## Data brief: surface energy, work function and mean nearest-neighbour distance of films that contain aluminium

Below are 18 films that contain aluminium with their surface energy, work function and mean nearest-neighbour distance. All values were calculated with PBE using Quantum ESPRESSO 7.5.

| crystal | crystal structure | film | surface energy (J/m²) | work function (eV) | mean nearest-neighbour distance (Å) |
|---|---|---|---|---|---|
| Al2CS(11-20) | R-3m | 8.0 Å | 1.5 | 4.784 | 2.1096 |
| Al4Ni3(001) | C2/m | 13.7 Å | 1.4 | 4.399 | 2.4048 |
| Al3Ni2Cu2(001) | C2/m | 11.7 Å | 1.7 | 4.367 | 2.4442 |
| TiAl2CoNi2(11-20) | P3m1 | 6.2 Å | 1.8 | 4.554 | 2.4528 |
| Al4CuRh(100) | I422 | 6.0 Å | 1.5 | 4.286 | 2.4772 |
| Al2Cu(10-10) | CdI2 type | 10.0 Å | 1.1 | 4.190 | 2.5112 |
| TaAl2Ni(100) | I-4m2 | 7.6 Å | 1.9 | 4.125 | 2.5358 |
| Al4AuPd(11-20) | R-3m | 6.4 Å | 1.2 | 4.509 | 2.5536 |
| Al2RhRu(110) | P4/mmm | 6.4 Å | 2.1 | 4.723 | 2.5658 |
| Al2Ru(100) | I4/mmm | 7.9 Å | 2.5 | 4.332 | 2.5750 |
| AlRu(110) | CsCl type | 4.2 Å | 2.4 | 4.707 | 2.5778 |
| AlAg(11-20) | WC type | 4.5 Å | 1.0 | 4.409 | 2.6580 |
| Al3Ag(001) | C2/m | 9.9 Å | 0.8 | 4.106 | 2.6991 |
| TiAl4(001) | C2/m | 10.2 Å | 1.2 | 3.788 | 2.7176 |
| ZrAl3(100) | I4/mmm | 4.0 Å | 1.7 | 3.931 | 2.7380 |
| NbAl(11-20) | WC type | 5.9 Å | 1.8 | 3.936 | 2.7499 |
| LaAl4(100) | I4/mmm | 6.5 Å | 0.9 | 3.917 | 2.7889 |
| TiAl(110) | P4/mmm | 17.9 Å | 1.6 | 4.033 | 2.8032 |

As a tendency, a larger mean nearest-neighbour distance goes with a smaller work function. Compare Al2RhRu(110) with Al3Ni2Cu2(001): the mean nearest-neighbour distance is 2.5658 Å against 2.4442 Å, so larger for Al2RhRu(110), while the work function of Al2RhRu(110) is larger, 4.723 eV against 4.367 eV. Similarly, AlRu(110) has a larger mean nearest-neighbour distance than Al4CuRh(100), at 2.5778 Å compared with 2.4772 Å, while its work function is larger, at 4.707 eV compared with 4.286 eV.